Calculated distance to the site's neighbours, maximum atomic spin moment and change in volume per atom of point defects in crystals that contain zinc

We calculated the distance to the site's neighbours, maximum atomic spin moment and change in volume per atom of 6 point defects in crystals that contain zinc. The method was r2SCAN, and the runs were done in VASP.

| crystal | crystal structure | defect | mean distance to neighbours (Å) | max. spin moment of an atom (μB) | change in volume (%) |
|---|---|---|---|---|---|
| MgZn3O4 | P3m1 | Mn-doped, cell of 32 atoms | 2.04 | 4.4 | 0.713 |
| ZnCdO2 | R3m | 7.14% P | 2.39 | 0.3 | 3.573 |
| ZnCdTe2 | P3m1 | 11.1% In | 2.92 | 0.2 | 0.898 |
| MgZn2O3 | Imm2 | 10% Mn | 2.04 | 4.4 | 0.725 |
| Y4MgZnS8 | F-43m | 12.5% P | 2.35 | 0.3 | 0.891 |
| Cu2ZnSnS4 | I-4 | Ta-doped, cell of 32 atoms | 2.35 | 0.6 | -0.634 |

ZnCdO2 with 7.14% P has the largest change in volume per atom here, 3.573 %. Ta-doped Cu2ZnSnS4 has the smallest, -0.634 %. The change in volume per atom and the maximum atomic spin moment tend to go opposite ways. A larger change in volume per atom usually comes with a smaller maximum atomic spin moment. There can be exceptions. Compare MgZn2O3 with 10% Mn with Ta-doped Cu2ZnSnS4. The change in volume per atom is 0.725 % for MgZn2O3 with 10% Mn and -0.634 % for Ta-doped Cu2ZnSnS4. The maximum atomic spin moment is 4.4 μB for MgZn2O3 with 10% Mn and 0.6 μB for Ta-doped Cu2ZnSnS4. So here the trend breaks, since the maximum atomic spin moment of MgZn2O3 with 10% Mn is larger. Group the crystals. The 3 that contain oxygen have a mean change in volume per atom of 1.670 %. The remaining ones have a mean of 0.385 %.